**The minimum direct gap, electron affinity and mean nearest-neighbour distance of films that contain lithium**

This table gives 8 films that contain lithium and their minimum direct gap, electron affinity and mean nearest-neighbour distance. All values come from r2SCAN calculations run in the unnamed plane-wave code.

```
crystal,crystal structure,film,minimum direct gap (eV),electron affinity (eV),mean nearest-neighbour distance (Å)
LiBr(001),rock salt,13.8 Å,5.77,1.184,2.675
LiAlO2(11-20),R-3m,8.4 Å,4.24,1.850,1.870
LiSiNO(100),Pca2_1,13.1 Å,4.30,1.998,1.694
LiTaO3(11-20),R3c,10.3 Å,4.02,3.097,1.889
LiNbO3(001),C2/c,4.9 Å,3.54,3.134,1.853
Na2LiRh3O6(010),C2/m,14.1 Å,0.23,3.433,2.079
LiGaTe2(11-20),–,"11 Å, Te at the surface",1.03,4.401,2.576
Li2TaSbO6(11-20),R-3,7.8 Å,2.79,4.701,1.908
```

Of the crystals in the table, Li2TaSbO6(11-20) has the largest electron affinity, at 4.701 eV. LiBr(001) has the smallest, at 1.184 eV. Crystals with a larger minimum direct gap mostly have a smaller electron affinity. Compare Li2TaSbO6(11-20) and Na2LiRh3O6(010). The minimum direct gap is 2.79 eV for Li2TaSbO6(11-20) and 0.23 eV for Na2LiRh3O6(010). The electron affinity is 4.701 eV for Li2TaSbO6(11-20) and 3.433 eV for Na2LiRh3O6(010). So Li2TaSbO6(11-20) has the larger minimum direct gap but the larger electron affinity.